For 14 crystals that contain germanium, the transverse speed of sound and volume per atom were calculated with PET-MAD-S 1.6 using UPET, and the results are given below.

| crystal | structure | transverse speed of sound (km/s) | volume per atom (Å³) |
|---|---|---|---|
| MgGeSbAs | I2_12_12_1 | 2.3 | 27.89 |
| Mg2Ag4GeSnSe8 | C2 | 1.5 | 26.59 |
| Ti2NbGe6 | C222 | 3.5 | 15.86 |
| Ru4Si3Ge | R3 | 2.8 | 13.42 |
| Zr4Si3Ge5 | Cm | 3.5 | 17.79 |
| GeSn | NiAs type | 1.1 | 24.54 |
| Si5Ge4PbC2 | Cm | 3.4 | 18.67 |
| Si4Ge2SnC | Pm | 3.5 | 19.48 |
| Sr2AuPd3Ge4 | C222 | 1.9 | 20.17 |
| Mg2SiGeN4 | Pc | 5.2 | 11.18 |
| Si9Ge2PbC12 | P3m1 | 5.9 | 11.20 |
| GePb3Se4 | Pm-3m | 1.8 | 28.07 |
| GeO2 | P4_2/mnm | 4.9 | 9.32 |
| NaTlGeF6 | F-43m | 1.8 | 15.71 |

Si9Ge2PbC12 has the highest transverse speed of sound in the table, 5.9 km/s, and GeSn has the lowest, 1.1 km/s. Crystals with a higher transverse speed of sound mostly have a smaller volume per atom. The tendency does not hold for Si4Ge2SnC and NaTlGeF6. Although the transverse speed of sound of Si4Ge2SnC is higher (3.5 km/s against 1.8 km/s), its volume per atom is larger (19.48 Å³ against 15.71 Å³). Taking the 6 crystals that contain silicon separately, their mean transverse speed of sound is 4.0 km/s, compared with 2.4 km/s for the remaining crystals.